How crystals that contain fluorine compare in mean nearest-neighbour distance and band gap

Here are 9 crystals that contain fluorine, each with its mean nearest-neighbour distance and band gap. The numbers come from calculations with LAK, run in VASP.

| crystal | structure | mean nearest-neighbour distance (Å) | band gap (eV) |
|---|---|---|---|
| PbF2 | fluorite | 2.587 | 5.016 |
| Li4Cl3F | Pm-3m | 2.456 | 6.671 |
| CaF2 | fluorite | 2.355 | 7.688 |
| TaClF3 | cubic perovskite | 2.207 | 0.000 |
| SnF2 | P4_12_12 | 2.110 | 3.573 |
| Rb2CrF6 | Fm-3m | 2.096 | 0.000 |
| RbKCrF6 | F-43m | 2.082 | 0.000 |
| CaMgF4 | I4_1md | 2.018 | 7.215 |
| AlF3 | ReO3 type | 1.799 | 8.316 |

Sorting the crystals by band gap does not sort them by mean nearest-neighbour distance in any recognisable way.